For 18 films with (111) faces I computed the mean nearest-neighbour distance and surface energy with SevenNet-0 in SevenNet, and the results are collected in the table below.

```
crystal        crystal structure    film  mean nearest-neighbour distance (Å)  surface energy (J/m²)
LaPb3(111)            Cu3Au type   5.7 Å                                 3.21                  0.368
Au(111)                      fcc  11.8 Å                                 2.95                  0.718
In8Ag3Au(111)              Pm-3m   3.8 Å                                 2.87                  0.398
Al(111)                      fcc  16.2 Å                                 2.84                  0.592
In2Pt(111)          antifluorite  14.9 Å                                 2.79                  0.519
Ir(111)                      fcc   6.6 Å                                 2.73                  2.475
BaF2(111)               fluorite  10.9 Å                                 2.69                  0.301
Al3Cu(111)            Cu3Au type   9.0 Å                                 2.67                  0.459
Ru(111)                      fcc   8.7 Å                                 2.66                  2.885
HfRh3(111)            Cu3Au type   4.5 Å                                 2.66                  1.754
NiPt3(111)            Cu3Au type   6.7 Å                                 2.66                  1.746
NiMo3(111)            Cu3Au type   4.4 Å                                 2.58                  2.037
Ge(111)                    Pm-3m   4.6 Å                                 2.57                  0.456
PbF2(111)               fluorite  10.4 Å                                 2.52                  0.223
FeNi3(111)            Cu3Au type   8.1 Å                                 2.45                  1.664
NiSi2(111)              fluorite  15.6 Å                                 2.33                  0.766
CoSi2(111)              fluorite  15.4 Å                                 2.30                  0.859
Cu2O(111)                  Pn-3m  10.0 Å                                 1.85                  0.700
```

Sorting by mean nearest-neighbour distance tells little about the surface energy here, as the two do not appear to be related. Looking at the mean nearest-neighbour distance, the extremes are LaPb3(111) at 3.21 Å and Cu2O(111) at 1.85 Å.